Table of change in volume per atom and maximum atomic spin moment for point defects in crystals that contain yttrium

The table below covers 10 point defects in crystals that contain yttrium. For each one it gives the change in volume per atom and maximum atomic spin moment as I computed them with PBEsol in the unnamed code.

```
crystal   crystal structure                      defect  change in volume (%)  max. spin moment of an atom (μB)
Y2ZnNiO6                R-3  Al-doped, cell of 40 atoms                -1.038                               0.3
YNbO4                  C2/c                     3.12% N                 0.300                               0.5
YFe3                   R-3m                    11.1% Co                 0.351                               2.1
LaYNb2O8                 C2                      25% Zr                 0.699                               0.1
Y2Si2O7              P2_1/m  Sb-doped, cell of 44 atoms                 1.493                               0.2
YN                 P6_3/mmc  Si-doped, cell of 48 atoms                 2.420                               0.3
YScSi2O7                 C2  Sb-doped, cell of 33 atoms                 2.877                               0.2
YAl2InN4              P-42m                       25% C                 2.889                               0.4
YGaO3                P6_3cm   P-doped, cell of 30 atoms                 4.151                               0.3
Y2O3                  P-3m1                     3.7% As                 4.886                               0.4
```

The change in volume per atom ranges from -1.038 % for Al-doped Y2ZnNiO6 up to 4.886 % for Y2O3 with 3.7% As. For these entries the maximum atomic spin moment and the change in volume per atom look unrelated, at least without a clear trend one way or the other.